### Sheets that contain selenium: calculated band gap and electron affinity

The table below lists the band gap and electron affinity of 11 sheets that contain selenium, as calculated with r2SCAN+D3(BJ) in GPAW 26.7.0.

| crystal | form | band gap (eV) | electron affinity (eV) |
|---|---|---|---|
| GaIn2Se3 | single layer | 2.158 | 4.0 |
| In6Te2Se3S | single layer | 1.917 | 4.1 |
| W2SeS3 | single layer | 1.895 | 3.9 |
| WMoSe4 | 2 layers | 1.346 | 3.9 |
| Sb4Se3S3 | 2 layers | 1.226 | 4.2 |
| Bi2Se3 | single layer | 1.216 | 5.0 |
| Sb2TeSe2 | single layer | 1.042 | 4.6 |
| SnSe2 | 2 layers | 1.029 | 5.3 |
| Bi2Sb4Te3Se6 | 2 layers | 0.810 | 4.7 |
| ZrPtSn2Se8 | 2 layers | 0.664 | 5.4 |
| GeSn3Se8 | 2 layers | 0.621 | 5.5 |

The 3 crystals that contain tin have a mean electron affinity of 5.4 eV, compared with 4.3 eV for the remaining crystals. In general, crystals with a larger electron affinity have a smaller band gap, although the relation is not strict. One exception is In6Te2Se3S, compared with WMoSe4. Although the electron affinity of In6Te2Se3S is larger (4.1 eV against 3.9 eV), its band gap (1.917 eV) is larger than that of WMoSe4 (1.346 eV).